### Minimum direct gaps of crystals of space group Cmmm that contain fluorine

For 13 crystals of space group Cmmm that contain fluorine, we calculated the minimum direct gaps with HSE06@PBE as implemented in GPAW 26.7.0. Structural relaxation was carried out earlier with a separate method, PBEsol. The column for mean atomic mass is derived from the formula, not from the calculations.

```json
[
  {"crystal": "KAlF4", "mean atomic mass (u)": 23.68, "minimum direct gap (eV)": 8.97},
  {"crystal": "Mg3CdF8", "mean atomic mass (u)": 28.11, "minimum direct gap (eV)": 7.47},
  {"crystal": "KAl2TlF8", "mean atomic mass (u)": 37.45, "minimum direct gap (eV)": 7.23},
  {"crystal": "BeCdF4", "mean atomic mass (u)": 32.90, "minimum direct gap (eV)": 6.62},
  {"crystal": "CaCdF4", "mean atomic mass (u)": 38.08, "minimum direct gap (eV)": 6.61},
  {"crystal": "ZnCdF4", "mean atomic mass (u)": 42.30, "minimum direct gap (eV)": 5.33},
  {"crystal": "AgAsF4", "mean atomic mass (u)": 43.13, "minimum direct gap (eV)": 3.91},
  {"crystal": "AgSbF4", "mean atomic mass (u)": 50.94, "minimum direct gap (eV)": 3.61},
  {"crystal": "AgBiF4", "mean atomic mass (u)": 65.47, "minimum direct gap (eV)": 3.44},
  {"crystal": "AuAsF4", "mean atomic mass (u)": 57.98, "minimum direct gap (eV)": 2.47},
  {"crystal": "AlAuF4", "mean atomic mass (u)": 49.99, "minimum direct gap (eV)": 2.39},
  {"crystal": "Rb2YTe2F", "mean atomic mass (u)": 89.01, "minimum direct gap (eV)": 2.20},
  {"crystal": "Na2YTe2F", "mean atomic mass (u)": 68.18, "minimum direct gap (eV)": 2.10}
]
```

There is a tendency for the minimum direct gap to be smaller where the mean atomic mass is higher. AgBiF4 and AlAuF4 run against this tendency. AgBiF4 has the higher mean atomic mass of the two (65.47 u against 49.99 u), yet its minimum direct gap is larger (3.44 eV against 2.39 eV). The series AgAsF4 3.91 eV, AgSbF4 3.61 eV, AgBiF4 3.44 eV replaces one element by the next one down its group. The minimum direct gap falls with each replacement. Separating the 4 crystals that contain cadmium from the rest gives mean minimum direct gap values of 6.51 eV and 4.04 eV, respectively. Of all crystals listed, KAlF4 has the largest minimum direct gap (8.97 eV), while Na2YTe2F has the smallest minimum direct gap (2.10 eV).